## Work function and density of states near the Fermi level for a set of films with (110) faces that contain tantalum

I run r2SCAN calculations in VASP for 9 films with (110) faces that contain tantalum, and the table shows the resulting work function and density of states near the Fermi level. For the structures, I rely on relaxations done with PBEsol before the present calculations.

| crystal | crystal structure | film | work function (eV) | DOS within 0.2 eV of the Fermi level (states/eV per atom) |
|---|---|---|---|---|
| Ta(110) | bcc | 9.3 Å | 4.94 | 1.192 |
| TaReTe2S2(110) | Imm2 | 10.2 Å | 4.72 | 0.416 |
| TaAlCo2(110) | P4/mmm | 7.9 Å | 4.59 | 0.948 |
| TaC(110) | – | 9 Å, Ta at the surface | 3.92 | 0.336 |
| Ta2NbC3(110) | – | 9 Å, Nb at the surface | 3.74 | 0.324 |
| TiTaSi4(110) | C2/m | 10.2 Å | 3.57 | 0.446 |
| HfTa2C3(110) | – | 9 Å, Hf at the surface | 3.26 | 0.335 |
| TaNbC2(110) | P4/mmm | 4.4 Å | 3.21 | 0.332 |
| ZrTaC2(110) | P4/mmm | 4.6 Å | 2.93 | 0.290 |

On the whole, the density of states near the Fermi level rises with the work function: where the work function is larger, the density of states near the Fermi level tends to be higher too. TaC(110) and TiTaSi4(110) go against this: TaC(110) has the larger work function (3.92 eV against 3.57 eV), yet its density of states near the Fermi level is lower, 0.336 states/eV per atom against 0.446 states/eV per atom. ZrTaC2(110) has the lowest density of states near the Fermi level, 0.290 states/eV per atom, and Ta(110) the highest, 1.192 states/eV per atom. The mean density of states near the Fermi level is 0.323 states/eV per atom among the crystals that contain carbon (there are 5) and 0.750 states/eV per atom among the others.